**Minimum direct gap, electron affinity and ionisation energy for a set of films with (11-20) faces**

Calculations with HSE06 in VASP 6.6.1 were carried out for 16 films with (11-20) faces, and the resulting minimum direct gap, electron affinity and ionisation energy are tabulated below. Prior to these calculations, each crystal structure was relaxed with LDA.

\begin{tabular}{lrrrrr}
\hline
crystal & crystal structure & film & minimum direct gap (eV) & electron affinity (eV) & ionisation energy (eV) \\
\hline
Sr2CaF6(11-20) & P-3m1 & 7.9 Å & 7.21 & 0.91 & 8.13 \\
BaSrCuBrO2(11-20) & R3m & 8.2 Å & 2.89 & 1.29 & 4.17 \\
Li5Br2Cl3(11-20) & R-3m & 3.6 Å & 5.93 & 1.58 & 7.51 \\
Y3C2Br(11-20) & P-3m1 & 7.2 Å & 1.02 & 1.84 & 2.84 \\
ScAlN2(11-20) & P-6m2 & 3.5 Å & 2.18 & 2.10 & 4.28 \\
Sc2InN3(11-20) & P3m1 & 3.4 Å & 2.38 & 2.25 & 4.60 \\
NaLuS2(11-20) & R-3m & 3.8 Å & 4.14 & 2.33 & 6.48 \\
Si(11-20) & P6\_3/mmc & 5.7 Å, H-capped & 3.06 & 2.74 & 5.69 \\
ZnS(11-20) & R3m & 7.5 Å & 4.02 & 2.80 & 6.83 \\
ScInCu2O4(11-20) & P-3m1 & 8.1 Å & 1.76 & 3.21 & 4.88 \\
In3AsP2(11-20) & P3m1 & 4.2 Å & 2.52 & 3.30 & 5.64 \\
AlInAsP(11-20) & R3m & 4.1 Å & 2.79 & 3.42 & 5.97 \\
Zn2AsBr(11-20) & R3m & 6.1 Å & 2.33 & 3.46 & 5.78 \\
CdHgSeS(11-20) & P3m1 & 4.2 Å & 2.77 & 3.47 & 6.24 \\
Ge2SnTe2Se(11-20) & P3m1 & 6.2 Å & 0.84 & 4.14 & 4.75 \\
Al3GaAsP3(11-20) & R3m & 9.7 Å & 1.92 & 4.40 & 5.96 \\
\hline
\end{tabular}

On the whole, a higher ionisation energy is accompanied by a larger minimum direct gap, though some exceptions occur. An exception to this is found in Al3GaAsP3(11-20) and BaSrCuBrO2(11-20). The ionisation energy of Al3GaAsP3(11-20) is higher (5.96 eV against 4.17 eV), yet its minimum direct gap is smaller, at 1.92 eV compared with 2.89 eV.